Below are the mean nearest-neighbour distance and density of states near the Fermi level of 16 single layers that contain selenium. All values come from calculations with PBEsol in VASP.

```
crystal       mean nearest-neighbour distance (Å)  DOS within 0.2 eV of the Fermi level (states/eV per atom)
NbAlTe2Se2                                 2.6136                                                      0.329
ZrTiSe4                                    2.5757                                                      0.198
WSeO6                                      1.7563                                                      0.246
Zr2Sn2Se7S                                 2.6354                                                      0.195
GeSnPbSe4                                  2.7277                                                      0.401
ZrMoSe4                                    2.5678                                                      0.568
ZrSnSe2S2                                  2.6062                                                      0.163
Ta2PtSe2S4                                 2.4218                                                      0.174
NbCoSe4                                    2.4390                                                      0.555
Ga3Au3Te2Se4                               2.4612                                                      0.252
Ge2Se3S                                    2.4843                                                      0.258
TaMoTe3Se                                  2.6462                                                      0.813
Ta2Nb2Se7S                                 2.5376                                                      0.582
YNbSe6                                     2.5840                                                      0.263
GaAuSeS                                    2.4068                                                      0.629
Cu2TeSe                                    2.4276                                                      0.499
```

Of all entries, TaMoTe3Se shows the highest density of states near the Fermi level and ZrSnSe2S2 the lowest, with 0.813 states/eV per atom and 0.163 states/eV per atom respectively. For these crystals, knowing the mean nearest-neighbour distance says little about the density of states near the Fermi level. With a mean nearest-neighbour distance of 2.6354 Å for Zr2Sn2Se7S and 2.6462 Å for TaMoTe3Se, the two are almost alike in this respect, while their densities of states near the Fermi level of 0.195 states/eV per atom and 0.813 states/eV per atom differ clearly.